Films with (100) faces: calculated surface energy and work function

Calculated surface energy and work function are given below for 7 films with (100) faces. All values were obtained with LDA using Quantum ESPRESSO.

| crystal | crystal structure | film | surface energy (J/m²) | work function (eV) |
|---|---|---|---|---|
| Ti5WC6(100) | C2/m | 6.4 Å | 2.06 | 4.350 |
| FeCoNi(100) | Imm2 | 6.0 Å | 3.00 | 4.752 |
| Sc3CoC4(100) | Immm | 8.4 Å | 2.61 | 4.072 |
| NiRu(100) | C2/m | 12.5 Å | 2.85 | 5.348 |
| Pd4S(100) | P-42_1c | 5.1 Å | 1.40 | 5.400 |
| WP(100) | Pnma | 5.7 Å | 2.62 | 5.294 |
| LaPd2As2(100) | I4/mmm | 8.5 Å | 1.31 | 4.161 |

Knowing the surface energy of a crystal in this set gives little indication of its work function. Sc3CoC4(100) and WP(100) are well matched in surface energy (2.61 J/m², 2.62 J/m²) yet far apart in work function (4.072 eV, 5.294 eV). Of the crystals listed, FeCoNi(100) has the highest surface energy (3.00 J/m²) and LaPd2As2(100) the lowest (1.31 J/m²).